A look at crystals that contain antimony through their mean nearest-neighbour distance and formation energy

What follows is a table of 10 crystals that contain antimony. For each, the mean nearest-neighbour distance and formation energy come from calculations with LDA, carried out in VASP 6.6.1.

| crystal | structure | mean nearest-neighbour distance (Å) | formation energy (eV/atom) |
|---|---|---|---|
| BaSb2 | P6/mmm | 3.20 | -0.676 |
| ScBiSb2Te6 | Pm | 2.93 | -0.407 |
| ScSbTe3 | P2/m | 2.89 | -0.647 |
| Ge2Sb2Se5 | Cm | 2.67 | -0.208 |
| SbAs3 | R3m | 2.63 | 0.008 |
| AlGaIn2Sb3As | Pm | 2.61 | -0.120 |
| Ge2Sb2SeS4 | Cm | 2.58 | -0.291 |
| GaIn2SbAs2 | P3m1 | 2.56 | -0.135 |
| Al3Ga5Sb3As5 | P3m1 | 2.48 | -0.234 |
| AlB2Sb3 | P3m1 | 2.34 | 0.374 |

No crystal here exceeds AlB2Sb3 in formation energy, which reaches 0.374 eV/atom, and none falls below BaSb2, at -0.676 eV/atom. There is a general tendency in the table for a higher formation energy to go along with a smaller mean nearest-neighbour distance. One exception is SbAs3. Its formation energy of 0.008 eV/atom is higher than the -0.234 eV/atom of Al3Ga5Sb3As5, but its mean nearest-neighbour distance, at 2.63 Å, is larger than that of Al3Ga5Sb3As5, at 2.48 Å. On average, the formation energy is 0.007 eV/atom for the 3 crystals that contain aluminium and -0.337 eV/atom for the remaining ones.